## Layer spacing, work function and band gap of sheets that contain antimony

Calculations with PBE+D3(BJ) in GPAW provide the layer spacing, work function and band gap of the 6 sheets that contain antimony compiled below.

```
crystal                   form  layer spacing (Å)  work function (eV)  band gap (eV)
In2BiSb               2 layers              5.069                 4.5            0.0
NbSbSe4               2 layers              5.871                 5.2            0.0
NbSbC2    parallel, Sb over Nb              6.194                 4.7            0.0
TaSbSe4               2 layers              6.198                 5.4            0.0
NbSbTe4               2 layers              7.260                 4.4            0.0
SrSbSe2F              2 layers             14.277                 4.8            0.0
```

In this set, layer spacing and work function do not appear to be related in any clear way. The layer spacing of SrSbSe2F, 14.277 Å, is the largest layer spacing in the set. At the other end lies In2BiSb, with 5.069 Å.